Values of maximum atomic spin moment and formation energy in a set of crystals of space group C2/m

For 9 crystals of space group C2/m, the maximum atomic spin moment and formation energy were calculated with PBEsol using Quantum ESPRESSO, and the results are collected below. Mean atomic masses follow directly from the formulas and are not calculation results.

| crystal | mean atomic mass (u) | max. spin moment of an atom (μB) | formation energy (eV/atom) |
|---|---|---|---|
| FeNi3 | 58.0 | 2.65 | -0.03 |
| NaScMn4As4 | 58.7 | 1.86 | -0.37 |
| LiNiO2 | 24.4 | 0.71 | -1.34 |
| Na2RuO3 | 32.5 | 1.08 | -1.35 |
| Cr2CuAgO4 | 42.4 | 2.36 | -1.38 |
| Li3VCo2O6 | 23.8 | 1.22 | -1.79 |
| La2FeCoO6 | 48.9 | 2.65 | -2.43 |
| NbV3O8 | 31.1 | 1.03 | -2.52 |
| TiNb2VO8 | 34.4 | 1.34 | -2.73 |

A larger maximum atomic spin moment mostly goes with a higher mean atomic mass, though not in every case. Compared with NbV3O8, Li3VCo2O6 has a larger maximum atomic spin moment (1.22 μB versus 1.03 μB) and yet a lower mean atomic mass (23.8 u versus 31.1 u). The same kind of exception is seen for La2FeCoO6 relative to NaScMn4As4. The maximum atomic spin moment of La2FeCoO6 is larger at 2.65 μB versus 1.86 μB, yet its mean atomic mass of 48.9 u is lower than the 58.7 u found for NaScMn4As4.